### Notes on crystals of space group Immm: density and volume per atom

Below you find the density and volume per atom for 6 crystals of space group Immm. The numbers are calculated values. We used PET-MAD-S 1.6 in UPET. The column for mean atomic mass needs no calculation. The formula gives it directly.

```
crystal,density (g/cm³),mean atomic mass (u),volume per atom (Å³)
Ti3SnO8,5.0,32.53,10.844
Y2In3N5,7.3,59.23,13.445
ZrSiGe2O8,5.5,32.71,9.857
Y2Al3N5,4.9,32.88,11.131
InP,5.8,72.90,20.710
Y2Ga3N5,6.5,45.70,11.712
```

Of all crystals here, InP has the largest volume per atom: 20.710 Å³. ZrSiGe2O8 has the smallest volume per atom: 9.857 Å³. Crystals with a larger volume per atom tend to have a higher mean atomic mass as well. The tendency does not always hold. For Ti3SnO8 the volume per atom is 10.844 Å³, for ZrSiGe2O8 it is 9.857 Å³. The mean atomic mass of Ti3SnO8 is 32.53 u, which is lower than the 32.71 u of ZrSiGe2O8. In the series Y2Al3N5 11.131 Å³, Y2Ga3N5 11.712 Å³, Y2In3N5 13.445 Å³, one element moves down its group. The volume per atom goes up every time.